## Computed electron affinity, band gap, mean nearest-neighbour distance and ionisation energy for a set of films that contain gallium

The table lists the calculated electron affinity, band gap, mean nearest-neighbour distance and ionisation energy of 11 films that contain gallium. All values were obtained with PBEsol in VASP.

```
crystal             crystal structure                     film  electron affinity (eV)  band gap (eV)  mean nearest-neighbour distance (Å)  ionisation energy (eV)
GaSb(10-10)                         –  11 Å, Sb at the surface                   4.109            0.4                                 2.62                   4.481
Ga2InSb3(100)                   I-4m2                    8.9 Å                   4.053            0.5                                 2.68                   4.512
GaIn3As2P2(010)                    Cm                    6.2 Å                   4.686            0.4                                 2.47                   5.099
Ga3As2P(100)                     Imm2                    5.9 Å                   4.935            0.2                                 2.38                   5.115
Ga2InAs3(010)                  Cmc2_1                    3.5 Å                   3.611            1.6                                 2.44                   5.207
GaBN2(11-20)                     P3m1                    4.3 Å                   3.764            1.5                                 1.58                   5.234
AlGa2In2As5(11-20)                R3m                    4.1 Å                   3.714            1.6                                 2.46                   5.293
GaCu2BS4(100)                     I-4                    7.6 Å                   4.154            1.2                                 2.01                   5.395
AlGa4P5(11-20)                    R3m                    7.7 Å                   4.297            1.1                                 2.33                   5.444
GaAlP2(11-20)                     R3m                    3.9 Å                   3.849            2.0                                 2.29                   5.809
AgGaS2(110)                     I-42d                    4.0 Å                   3.847            2.5                                 2.26                   6.328
```

In most cases, a larger band gap goes with a smaller electron affinity. Compared with Ga2InAs3(010), AgGaS2(110) has a larger band gap (2.5 eV against 1.6 eV) but an electron affinity that is larger (3.847 eV against 3.611 eV). This pair runs against the tendency. In the table, the electron affinity of Ga3As2P(100) (4.935 eV) is the largest, and that of Ga2InAs3(010) (3.611 eV) the smallest. Splitting the table gives 4 crystals that contain phosphorus, with a mean electron affinity of 4.442 eV. The other crystals average 3.893 eV.